For 13 crystals with the rock-salt structure, the Fermi velocity, lattice parameter a and density were calculated with AM05 using Quantum ESPRESSO, and the results are collected in the table below. The mean atomic mass needs no calculation, since it follows from the formula alone.

```
crystal  mean Fermi velocity (×10⁵ m/s)  a (Å)  density (g/cm³)  mean atomic mass (u)
VC                                 4.88   4.11             6.01                 31.48
HfN                               10.95   4.50            14.04                 96.25
ZrN                               10.34   4.55             7.41                 52.62
RuSi                               3.27   4.83             7.63                 64.58
HgO                                3.27   4.85            12.57                108.29
ScS                                7.58   5.15             3.75                 38.51
ScSe                               6.75   5.40             5.23                 61.96
ZnTe                               6.87   5.65             7.10                 96.49
ScSb                               6.86   5.80             5.67                 83.36
SbSe                              11.48   5.91             6.47                100.37
CdTe                               5.93   6.02             7.30                120.00
BiSe                               9.93   6.07             8.57                143.98
LaTe                               6.28   6.40             6.76                133.25
```

At the top of the range for lattice parameter a is LaTe, with 6.40 Å. At the bottom is VC, with 4.11 Å. On the whole, the mean atomic mass is higher where the lattice parameter a is larger.

The trend does not hold everywhere. Compare ScS and HfN, with a lattice parameter a of 5.15 Å and 4.50 Å respectively. Although ScS has the larger lattice parameter a, its mean atomic mass of 38.51 u is lower than the 96.25 u found for HfN. For the 3 crystals that contain tellurium, the mean lattice parameter a comes to 6.02 Å. For all other crystals it is 5.12 Å.